Calculated change in volume per atom and density of states near the Fermi level of point defects in crystals that contain boron

Here we collect calculated values of the change in volume per atom and density of states near the Fermi level for 13 point defects in crystals that contain boron. Every value comes from PBEsol calculations run in the unnamed plane-wave code.

```
crystal    crystal structure                      defect  change in volume (%)  DOS within 0.4 eV of the Fermi level (states/eV per atom)
LaBC                    I4mm  Lu-doped, cell of 24 atoms                  −2.6                                                       0.34
TlBAsP                   R3m                      25% Ge                  −1.6                                                       0.18
MoB2                P6_3/mmc                     12.5% C                  −1.2                                                       0.39
Mo5SiB2               I4/mcm                       5% Cr                  −1.1                                                       0.64
NbB                     Cmcm   C-doped, cell of 28 atoms                  −0.7                                                       0.26
Fe2B                  I4/mcm                     12.5% C                  −0.4                                                       0.87
FeCoB                   Ima2                     12.5% C                  −0.3                                                       0.83
Ni2B                  I4/mcm   C-doped, cell of 24 atoms                  −0.2                                                       0.65
FeNiB2                 I-4m2                      10% Cu                   0.5                                                       0.55
TiB                     Pnma  Mg-doped, cell of 32 atoms                   0.6                                                       0.52
Ta3B4                   Immm   N-doped, cell of 35 atoms                   0.7                                                       0.27
LaCd2Ru2B             P4/mmm  Ag-doped, cell of 24 atoms                   1.1                                                       0.55
CaB3C3                   R3m   Y-doped, cell of 28 atoms                   1.1                                                       0.28
```

Knowing the density of states near the Fermi level of a crystal here tells us little about its change in volume per atom. If we separate out the 3 crystals that contain iron, their mean density of states near the Fermi level comes to 0.75 states/eV per atom, compared with 0.41 states/eV per atom for the rest.